Calculated density and volume per atom across crystals that contain cadmium

Calculations with CHGNet 0.3.0 in the chgnet package supplied the density and volume per atom shown here for 9 crystals that contain cadmium. The mean atomic mass needs no calculation beyond the formula itself.

```
crystal    structure  density (g/cm³)  mean atomic mass (u)  volume per atom (Å³)
SrCd       CsCl type             4.90                   100                  33.9
MgCdSeS         Pmm2             3.86                    62                  26.6
ZnCdSe2         P3m1             5.24                    84                  26.6
Zn2CdSb2       P-3m1             6.39                    97                  25.3
CdCu2SnS4        I-4             4.66                    61                  21.7
Cd6SeS5         C2/m             5.93                    76                  21.3
ZnCd5O6        P-6m2             6.51                    60                  15.4
CaCd2C3N6       C2/m             3.77                    32                  14.1
ZnGa4CdO8      F-43m             6.08                    42                  11.4
```

Values of volume per atom range from 11.4 Å³ for ZnGa4CdO8 up to 33.9 Å³ for SrCd. Across the table, mean atomic mass mostly increases along with volume per atom, so a larger volume per atom tends to mean a higher mean atomic mass. For MgCdSeS (volume per atom 26.6 Å³, mean atomic mass 62 u) and Zn2CdSb2 (volume per atom 25.3 Å³, mean atomic mass 97 u), the tendency fails: the larger volume per atom belongs to MgCdSeS, yet its mean atomic mass is lower.